The table below lists the mean nearest-neighbour distance, bulk modulus and Poisson's ratio of 9 crystals that contain chlorine. All values were calculated with vdW-DF-C09 in SIESTA 5.4.2.

```
crystal            mean nearest-neighbour distance (Å)  bulk modulus (GPa)  Poisson's ratio
HgCl2 (R-3m)                                    2.6860                29.1             0.35
CdCl2 (R-3m)                                    2.6415                26.4             0.30
CdCl2 (CdI2 type)                               2.6401                26.1             0.29
MnCl2 (R-3m)                                    2.5201                29.9             0.29
CaCl2 (R-3m)                                    2.7364                22.5             0.29
MgCd2Cl6 (P-31m)                                2.5551                26.0             0.28
Cs2ClF (P4/mbm)                                 2.9992                23.6             0.28
ZnCl2 (R-3m)                                    2.4628                33.8             0.27
MgCl2 (CdI2 type)                               2.5166                26.9             0.25
```

The mean nearest-neighbour distance is largest for Cs2ClF (2.9992 Å) and smallest for ZnCl2 (2.4628 Å). In most cases, a larger mean nearest-neighbour distance goes together with a lower bulk modulus. The trend does not hold for HgCl2 and MgCd2Cl6. Although HgCl2 has the larger mean nearest-neighbour distance of the two (2.6860 Å against 2.5551 Å), its bulk modulus is higher than that of MgCd2Cl6 (29.1 GPa against 26.0 GPa).